Calculations with PBEsol in VASP 6.6.1 provide the band gap and effective hole mass of the 9 crystals of space group Cmmm that contain oxygen compiled below. Structural relaxation preceded the calculations and was carried out with PBE. The mean atomic mass requires no calculation, since it is fixed by the chemical formula. Calculations of this kind do not establish whether all of these crystals can be made, and some of them exist only on paper.

\begin{tabular}{lrrr}
\hline
crystal & band gap (eV) & hole mass (mₑ) & mean atomic mass (u) \\
\hline
HfSi2SnO8 & 2.48 & 1.5 & 40.1 \\
TiSi2SnO8 & 1.70 & 1.5 & 29.2 \\
TiSiO4 & 1.01 & 1.9 & 23.3 \\
Ti2Sn3O10 & 1.53 & 1.7 & 40.8 \\
ZrHf3O8 & 3.63 & 2.0 & 62.9 \\
VGaO4 & 0.39 & 1.9 & 30.8 \\
ScNbO4 & 2.03 & 2.2 & 33.6 \\
BaSrHf2O6 & 3.46 & 1.2 & 67.8 \\
Si2GeSnO8 & 2.15 & 1.4 & 31.3 \\
\hline
\end{tabular}

For the majority of entries, a higher mean atomic mass is accompanied by a larger band gap. Ti2Sn3O10 and Si2GeSnO8 depart from this tendency. Ti2Sn3O10 has the higher mean atomic mass (40.8 u against 31.3 u), yet its band gap (1.53 eV) is smaller than that of Si2GeSnO8 (2.15 eV). For the 3 crystals that contain hafnium, the band gap averages 3.19 eV. The other crystals average 1.47 eV.